Defect formation energy and density of states near the Fermi level for a set of niobium vacancies

Here we list defect formation energy and density of states near the Fermi level for 18 niobium vacancies. The calculations used PBE and were run in Quantum ESPRESSO.

| crystal | crystal structure | defect | defect formation energy (eV) | DOS within 0.4 eV of the Fermi level (states/eV per atom) |
|---|---|---|---|---|
| HfTaNbC3 | I4mm | Nb vacancy, cell of 29 atoms | 4.87 | 0.25 |
| Ta4Nb2CN5 | Pm | Nb vacancy (6-fold site), cell of 23 atoms | 5.93 | 0.28 |
| TiNbCN | R3m | Nb vacancy, cell of 27 atoms | 3.28 | 0.30 |
| TaNbCN | P-6 | Nb vacancy (3-fold site), cell of 35 atoms | 4.26 | 0.30 |
| TiNbSi4 | Amm2 | Nb vacancy, cell of 29 atoms | 1.71 | 0.32 |
| Nb4CN3 | Cm | Nb vacancy (next to 3 C and 3 N), cell of 23 atoms | 4.02 | 0.34 |
| NbV2N3 | P-6m2 | Nb vacancy, cell of 23 atoms | 3.31 | 0.35 |
| HfNbN2 | P-6m2 | Nb vacancy, cell of 35 atoms | 2.74 | 0.35 |
| Nb5CN4 | I4/m | Nb vacancy (next to 1 C and 5 N), cell of 29 atoms | 0.85 | 0.35 |
| Ti2NbN3 | Immm | Nb vacancy, cell of 29 atoms | 1.41 | 0.40 |
| Nb2VCN2 | I4/mmm | Nb vacancy, cell of 29 atoms | 1.22 | 0.45 |
| TaNbC | P3m1 | Nb vacancy, cell of 26 atoms | 4.81 | 0.46 |
| Nb2CN | Pmm2 | Nb vacancy (next to 4 C and 2 N), cell of 31 atoms | 4.32 | 0.47 |
| ScNbB2 | Pmn2_1 | Nb vacancy, cell of 31 atoms | 4.34 | 0.58 |
| Nb5Si3 | P6_3/mcm | Nb vacancy (8-fold site), cell of 31 atoms | 1.30 | 0.75 |
| Nb3Os | Pm-3n | Nb vacancy, cell of 31 atoms | 3.48 | 0.78 |
| Nb3Rh | Pm-3n | Nb vacancy, cell of 31 atoms | 2.54 | 0.96 |
| TaNb2Ru9 | P4/mmm | Nb vacancy, cell of 23 atoms | 4.20 | 1.23 |

Knowing the density of states near the Fermi level of a crystal here does not help predict its defect formation energy. The density of states near the Fermi level is highest for the Nb vacancy in TaNb2Ru9 and lowest for the Nb vacancy in HfTaNbC3. The values are 1.23 states/eV per atom and 0.25 states/eV per atom. Of the crystals listed, 10 contain nitrogen. On average their density of states near the Fermi level is 0.36 states/eV per atom. The other crystals average 0.67 states/eV per atom. All defects carry no charge. Atoms are exchanged with the pure elements when computing the energies.